Calculated lattice parameter a, density and band gap for crystals of space group I-4m2 that contain phosphorus

We calculate the lattice parameter a, density and band gap of 13 crystals of space group I-4m2 that contain phosphorus with PBE+D3 in CP2K and collect the values in the table below. Unlike the other columns, the mean atomic mass follows directly from the formula.

| crystal | mean atomic mass (u) | a (Å) | density (g/cm³) | band gap (eV) |
|---|---|---|---|---|
| In2BAsP2 | 63 | 3.8175 | 4.9 | 0.0 |
| Ga3As2P | 65 | 3.9931 | 4.8 | 0.6 |
| GaIn2AsP2 | 73 | 4.1298 | 4.8 | 0.3 |
| In2BP3 | 56 | 3.7712 | 4.5 | 0.3 |
| GaIn2P3 | 65 | 4.0803 | 4.5 | 0.7 |
| AlIn2AsP2 | 66 | 4.1291 | 4.4 | 0.8 |
| Al3Ga4As6P | 60 | 4.0234 | 4.3 | 0.9 |
| Ga4InP5 | 55 | 3.9358 | 4.2 | 1.2 |
| AlIn2P3 | 58 | 4.0809 | 4.0 | 1.2 |
| Al2InP2N | 41 | 3.7428 | 3.8 | 0.3 |
| Al2SbP2N | 42 | 3.6759 | 3.8 | 0.0 |
| Al2GaP2N | 33 | 3.6437 | 3.4 | 0.4 |
| Al3SbP2 | 44 | 4.0473 | 3.1 | 1.1 |

Crystals with a higher mean atomic mass mostly have a larger lattice parameter a as well. In2BAsP2 and Al3SbP2 go against this tendency: In2BAsP2 has the higher mean atomic mass (63 u against 44 u), yet its lattice parameter a is smaller (3.8175 Å against 4.0473 Å). Al2GaP2N shows the smallest lattice parameter a, 3.6437 Å, and GaIn2AsP2 the largest, 4.1298 Å. The 3 crystals that contain nitrogen have a mean lattice parameter a of 3.6875 Å, the others one of 4.0008 Å. Calculations of this kind do not show whether all of these crystals can be made, and some of them exist only on paper.